For 6 crystals of space group C2/c that contain phosphorus, band gap and lattice parameter c were computed with Quantum ESPRESSO at the PBEsol level and are collected below. Unlike the other columns, the mean atomic mass comes from the formula alone.

```
crystal  mean atomic mass (u)  band gap (eV)  c (Å)
NiP2                       40            0.2  5.579
TaPO5                      42            3.7  7.426
MoP4                       44            0.0  5.775
Cd2P3I                     74            1.0  7.477
PtP2                       86            0.0  5.815
Hg2P3Cl                    88            1.0  7.584
```

- Crystals with a higher mean atomic mass tend to have a larger lattice parameter c as well.
- For MoP4 and TaPO5, the trend is reversed: 44 u against 42 u in mean atomic mass, but 5.775 Å against 7.426 Å in lattice parameter c, so the lattice parameter c of MoP4 is smaller.
- Among all entries, Hg2P3Cl has the largest lattice parameter c at 7.584 Å, while NiP2 has the smallest at 5.579 Å.